Volume per atom, lattice parameter c and band gap of crystals of space group P-4m2 that contain selenium

VASP calculations at the MS2 level were carried out for 9 crystals of space group P-4m2 that contain selenium, and the resulting volume per atom, lattice parameter c and band gap are tabulated below. The column of mean atomic masses is taken from the formulas and does not stem from the calculations.

| crystal | volume per atom (Å³) | c (Å) | mean atomic mass (u) | band gap (eV) |
|---|---|---|---|---|
| Hg2SeS | 27.62 | 6.0514 | 128 | 0.00 |
| HgSnSe2 | 33.22 | 6.6407 | 119 | 0.00 |
| HgPbSe2 | 34.10 | 6.5994 | 141 | 0.29 |
| MgHgSe2 | 27.58 | 5.9393 | 96 | 0.94 |
| CdPbSe2 | 33.81 | 6.6609 | 119 | 0.96 |
| Cd2SeS | 27.01 | 5.9949 | 84 | 1.12 |
| ZnCdSe2 | 25.51 | 5.9822 | 84 | 1.14 |
| Zn2SeS | 20.92 | 5.5314 | 60 | 2.00 |
| Mg2SeS | 24.26 | 5.7823 | 40 | 3.47 |

Crystals with a larger volume per atom tend to have a higher mean atomic mass as well. An exception is formed by CdPbSe2 and Hg2SeS: the volume per atom of CdPbSe2 (33.81 Å³) is larger than that of Hg2SeS (27.62 Å³), yet its mean atomic mass (119 u) is lower than that of Hg2SeS (128 u). The 4 crystals that contain sulfur have a mean volume per atom of 24.95 Å³, the others one of 30.84 Å³. When one element is replaced by its heavier group homologues, as in Zn2SeS 20.92 Å³, Cd2SeS 27.01 Å³, Hg2SeS 27.62 Å³, the volume per atom is found to increase at each step. Among the crystals listed, HgPbSe2 has the largest volume per atom, at 34.10 Å³, and Zn2SeS the smallest, at 20.92 Å³.